## Computed density and volume per atom in a set of crystals of space group P4/nmm that contain titanium

For 6 crystals of space group P4/nmm that contain titanium, the density and volume per atom were calculated with PBE, using VASP 6.6.1. The results are given in the following table. The column for mean atomic mass is obtained from the formula of each crystal and not from the calculations.

```
crystal  density (g/cm³)  volume per atom (Å³)  mean atomic mass (u)
TiH5                 1.7                  8.41                     9
TiSi                 4.1                 15.23                    38
TiTa                10.7                 17.80                   114
Ti2Sn                6.1                 19.31                    71
NaTi2                2.8                 23.45                    40
TiTe2                6.6                 25.29                   101
```

The data show that a higher mean atomic mass is usually found alongside a higher density. One departure from this concerns TiSi and NaTi2. Although the density of TiSi is higher, at 4.1 g/cm³ against 2.8 g/cm³, its mean atomic mass is lower, at 38 u against 40 u.

Comparing NaTi2 with TiSi: the mean atomic mass is higher for NaTi2, but so is the volume per atom, 23.45 Å³ against 15.23 Å³. With density given by mass over volume per atom, the greater volume makes NaTi2 the less dense of the two. Of all entries, TiTa has the highest density (10.7 g/cm³) and TiH5 the lowest (1.7 g/cm³).